### Calculated values: electron affinity, ionisation energy and band gap of films with (110) faces

This table covers 10 films with (110) faces. Their electron affinity, ionisation energy and band gap were obtained from calculations with PBE0@PBE in GPAW. The geometries used here come from an earlier relaxation with PBEsol.

| crystal | crystal structure | film | electron affinity (eV) | ionisation energy (eV) | band gap (eV) |
|---|---|---|---|---|---|
| GaP(110) | zinc blende | 7.7 Å | 3.62 | 6.1 | 2.53 |
| GaAlN2(110) | P4/mmm | 14.5 Å | 2.82 | 5.5 | 2.67 |
| CdSe(110) | zinc blende | 6.5 Å | 3.53 | 6.6 | 3.03 |
| GaAgSe2(110) | I-42d | 8.4 Å | 3.67 | 6.8 | 3.09 |
| Cs2PtBr6(110) | Fm-3m | 11.3 Å | 4.45 | 7.6 | 3.11 |
| BaSrO2(110) | P4/mmm | 8.0 Å | 0.74 | 4.6 | 3.83 |
| MgSiN2(110) | I-42d | 4.9 Å | 2.30 | 6.3 | 4.01 |
| Rb4HCl3(110) | P4/mmm | 16.2 Å | 0.51 | 5.0 | 4.51 |
| SnSiO4(110) | C222_1 | 10.2 Å | 5.11 | 10.1 | 5.00 |
| CdF2(110) | fluorite | 21.0 Å | 3.68 | 9.4 | 5.76 |

A higher ionisation energy tends to go with a larger electron affinity, although not in every case. CdSe(110) has a higher ionisation energy than GaP(110) (6.6 eV against 6.1 eV), yet its electron affinity is smaller, at 3.53 eV against 3.62 eV.